Listed below are 15 crystals of space group P2/m together with their band gaps, as calculated in VASP at the r2SCAN level. Structural relaxation was carried out earlier with PBE+D3(BJ) and not repeated for these calculations. The mean atomic mass is simply read off from the formula of each crystal, not obtained from the calculations.

```
crystal     mean atomic mass (u)  band gap (eV)
MnPbI2Cl2                     98           2.59
Al4Se3S3                      44           0.93
Mo2SeS3                       61           0.79
ZrPtS4                        69           0.77
ZrHf2TiS8                     63           0.57
GeSn3Se8                      88           0.33
TiPtSe2S2                     78           0.29
Bi2TeSeS                     131           0.28
ZrTiSe4                       76           0.00
HfNbSe4                       98           0.00
VPt3Te8                      138           0.00
VPt3Se8                      106           0.00
NbSnTe4                      120           0.00
VBiTe2Se2                    112           0.00
Zr2TiSnTe8                   114           0.00
```

There is a tendency, rather than a strict rule, for a higher mean atomic mass to accompany a smaller band gap. The trend does not hold for MnPbI2Cl2 and ZrHf2TiS8. Although the mean atomic mass of MnPbI2Cl2 is higher (98 u against 63 u), its band gap of 2.59 eV is larger than the 0.57 eV of ZrHf2TiS8. The tendency fails too for Bi2TeSeS relative to ZrTiSe4. The mean atomic mass of Bi2TeSeS is higher (131 u and 76 u respectively), but its band gap is larger (0.28 eV and 0.00 eV respectively).